The table lists distance to the site's neighbours and change in volume per atom for 12 germanium-doped crystals that contain phosphorus, calculated with PET-OMat-S in UPET 0.3.1.

```
crystal     crystal structure                      defect  mean distance to neighbours (Å)  change in volume (%)
Al2In2BiP3                 Pm  Ge-doped, cell of 32 atoms                            2.524                 -2.00
GaIn2P3                  P3m1  Ge-doped, cell of 24 atoms                            2.400                 -1.67
In3AsPN                  P3m1  Ge-doped, cell of 54 atoms                            2.611                 -0.09
Ga5As4P                  Imm2  Ge-doped, cell of 30 atoms                            2.435                  0.10
Al2In2Sb3P                R3m  Ge-doped, cell of 32 atoms                            2.625                  0.38
TaNbP2                     Pc  Ge-doped, cell of 32 atoms                            2.609                  0.72
GaInSbP                   R3m  Ge-doped, cell of 28 atoms                            2.736                  0.72
AlPO4                     I-4  Ge-doped, cell of 30 atoms                            1.927                  0.81
MgSiP2                  I-42d  Ge-doped, cell of 40 atoms                            2.355                  1.01
In4PN3                  P-43m  Ge-doped, cell of 32 atoms                            2.514                  1.08
Lu4P2S3                 P-6m2  Ge-doped, cell of 27 atoms                            3.116                  1.19
BPS4                      I-4  Ge-doped, cell of 30 atoms                            2.256                  4.14
```

Sorting the crystals by change in volume per atom leaves the distances to the site's neighbours without a clear trend. For the change in volume per atom, the two ends of the table are Ge-doped Al2In2BiP3 at -2.00 % and Ge-doped BPS4 at 4.14 %.